The mean nearest-neighbour distance and Young's modulus of crystals of four elements

This table gathers mean nearest-neighbour distance and Young's modulus for 13 crystals of four elements. All of them came from optB88-vdW calculations run in CP2K 2026.2.

```
crystal,structure,mean nearest-neighbour distance (Å),Young's modulus (GPa)
AlGa3Sb3P,R3m,2.55,77.8
Cd4TeSeS2,P4mm,2.68,47.6
SnBiSbTe4,R3m,3.15,48.6
AlGaInAs3,P3m1,2.52,82.1
Ba3SrBiSb,Imm2,3.58,37.3
Al2Ga2Sb3P,Cmm2,2.55,80.1
Ba3SrBiSb,Pmmm,3.59,37.2
WSnSe2S2,P3m1,2.58,59.3
AlGaSbAs,P3m1,2.56,82.8
Al6Sb3As2P,Cm,2.50,88.8
CuBiTeCl2,Cmcm,2.76,32.7
GeSn2Te2Se,P-3m1,3.08,72.5
HfSn3SeS7,Pm,2.59,49.3
```

Crystals with a higher Young's modulus mostly had a smaller mean nearest-neighbour distance. Not every pair followed this tendency. SnBiSbTe4 had the higher Young's modulus (48.6 GPa against 32.7 GPa for CuBiTeCl2), yet its mean nearest-neighbour distance was larger: 3.15 Å against 2.76 Å. Among the 5 crystals that contain aluminium, the Young's modulus averaged 82.3 GPa, against 48.1 GPa among the rest.

The calculations left open whether all of these crystals could be made. A few existed only as predictions on paper.